We calculated the maximum atomic spin moments of 7 crystals of space group P-6m2 that contain platinum at the r2SCAN level with VASP 6.6.1. The values are listed in the table below. We note that the mean atomic mass follows from the composition and was not computed.

```
crystal     max. spin moment of an atom (μB)  mean atomic mass (u)
MnFe4CoPt2                               3.6                    91
MnFe2Pt                                  3.6                    90
Fe2CoPt                                  3.1                    91
Fe6NiPt                                  3.0                    74
Co4PtGe                                  2.0                    84
Co6NiPt                                  1.9                    76
VPt4Ge                                   1.6                   151
```

Taking the 4 entries that contain iron separately, we obtain a mean maximum atomic spin moment of 3.3 μB, against 1.8 μB for the rest of the table. We find no consistent trend linking the maximum atomic spin moment to the mean atomic mass among the entries listed.